# Density and lattice parameter c across a set of crystals of the CdI2 type

I ran SevenNet-0 calculations in SevenNet for 8 crystals of the CdI2 type, and the table gives the resulting density and lattice parameter c. The mean atomic mass did not need a calculation and simply followed from the chemical formula.

\begin{tabular}{lrrr}
\hline
crystal & mean atomic mass (u) & density (g/cm³) & c (Å) \\
\hline
Ti2N & 37 & 4.902 & 4.693 \\
MnFe2 & 56 & 8.189 & 2.459 \\
CaSi2 & 32 & 2.452 & 4.996 \\
V2C & 38 & 5.736 & 4.524 \\
W2Mo & 155 & 15.904 & 2.789 \\
Ti2S & 43 & 4.348 & 5.098 \\
Ti2Se & 58 & 5.373 & 5.640 \\
Ti2O & 37 & 5.014 & 4.810 \\
\hline
\end{tabular}

- The lattice parameter c ranged from 2.459 Å for MnFe2 up to 5.640 Å for Ti2Se.
- Crystals with a larger lattice parameter c mostly had a lower density.
- Ti2Se and Ti2N did not fit this. The lattice parameter c of Ti2Se was larger (5.640 Å against 4.693 Å), but its density was higher, 5.373 g/cm³ against 4.902 g/cm³.
- With only one element replaced by the next one down its group, the lattice parameter c went up each time (Ti2O 4.810 Å, Ti2S 5.098 Å, Ti2Se 5.640 Å).
- I split the table into the 4 crystals that contain titanium and the remainder. The mean lattice parameter c was 5.060 Å for the first group and 3.692 Å for the second.